Below are calculated minimum direct gap, effective electron mass and effective hole mass for 13 crystals of space group P3m1 that contain nitrogen. Method: r2SCAN, program: VASP. These runs start from structures that PBE had already relaxed. Mean atomic mass is listed for reference. It follows from the formula.

| crystal | minimum direct gap (eV) | electron mass (mₑ) | hole mass (mₑ) | mean atomic mass (u) |
|---|---|---|---|---|
| AlInB2N4 | 0.927 | 0.43 | 0.66 | 27 |
| ScAlGa2N4 | 2.772 | 0.24 | 0.60 | 33 |
| Sc2AlInN4 | 2.316 | 0.31 | 0.83 | 36 |
| YAl2InN4 | 1.820 | 0.23 | 0.72 | 39 |
| YGa2N3 | 1.790 | 0.20 | 2.45 | 45 |
| ScAlGa4N6 | 2.618 | 0.22 | 1.09 | 36 |
| Sc2Al3BN6 | 2.610 | 0.69 | 1.47 | 22 |
| YGaBN3 | 1.537 | 0.23 | 0.63 | 35 |
| YAlBN3 | 2.110 | 0.34 | 1.10 | 28 |
| AlInBN3 | 0.424 | 0.28 | 0.66 | 32 |
| Al3BN4 | 4.689 | 0.35 | 0.74 | 18 |
| Al3Ga2BN6 | 3.252 | 0.29 | 0.68 | 26 |
| ScAl3N4 | 3.413 | 0.96 | 1.38 | 23 |

Sorting by effective hole mass tells little about minimum direct gap. The two look unrelated in this set. YGa2N3 has the largest effective hole mass in the table at 2.45 mₑ, and ScAlGa2N4 the smallest at 0.60 mₑ.